This table gathers lattice parameter b and effective electron mass for 11 crystals of space group P1. All of them came from r2SCAN+rVV10 calculations run in the unnamed code.

| crystal | b (Å) | electron mass (mₑ) |
|---|---|---|
| ScAlGa2O6 | 6.30 | 0.4 |
| KNaLi6Pb2O8 | 5.95 | 0.5 |
| TaVMoO8 | 5.39 | 0.8 |
| Zn2HgS3 | 6.81 | 0.2 |
| Ge2SeS | 7.42 | 0.3 |
| ScAl3Ga4O12 | 6.29 | 0.4 |
| Zn2HgTe3 | 7.64 | 0.1 |
| Zn2HgSe3 | 7.13 | 0.2 |
| Y2TaNbO8 | 5.18 | 1.5 |
| Sc3AlGa4O12 | 6.42 | 0.4 |
| W3Te2S4 | 5.67 | 0.7 |

Crystals with a larger effective electron mass mostly had a smaller lattice parameter b. One exception was Ge2SeS compared with Zn2HgS3. Its effective electron mass was larger, at 0.3 mₑ versus 0.2 mₑ, but its lattice parameter b, at 7.42 Å, was larger than the 6.81 Å of Zn2HgS3.